**Results for crystals that contain cadmium: volume per atom, isotopically pure lattice thermal conductivity at 300 K, maximum zone-centre phonon frequency without LO shift and formation energy**

This table contains calculated values of volume per atom, isotopically pure lattice thermal conductivity at 300 K, maximum zone-centre phonon frequency without LO shift and formation energy for 6 crystals that contain cadmium. The calculations used PET-OMAD-S and were carried out in UPET 0.3.1.

| crystal | structure | volume per atom (Å³) | lattice thermal conductivity at 300 K, single isotopes (W/(m K)) | max. phonon at Γ, no LO shift (cm⁻¹) | formation energy (eV/atom) |
|---|---|---|---|---|---|
| ZnCdHgSe3 | Imm2 | 26.290 | 1.3 | 201.43 | -0.466 |
| Cd3HgTe4 | P3m1 | 34.356 | 1.6 | 155.21 | -0.317 |
| Cd2HgS3 | Imm2 | 24.916 | 2.4 | 287.51 | -0.482 |
| ZnCdTe2 | P3m1 | 31.072 | 3.6 | 176.04 | -0.371 |
| CdTe | zinc blende | 34.266 | 7.1 | 143.53 | -0.380 |
| MgCd2S3 | P3m1 | 23.994 | 9.6 | 351.40 | -0.894 |

The largest value of formation energy is found for Cd3HgTe4, the smallest for MgCd2S3. The two values are -0.317 eV/atom and -0.894 eV/atom. In general, where the formation energy is higher, the volume per atom is larger too. Compare ZnCdTe2 (formation energy -0.371 eV/atom, volume per atom 31.072 Å³) with CdTe (formation energy -0.380 eV/atom, volume per atom 34.266 Å³). Here the crystal with the higher formation energy has the smaller volume per atom. For the subset of 3 crystals that contain tellurium, the average formation energy is -0.356 eV/atom. The complementary subset averages -0.614 eV/atom.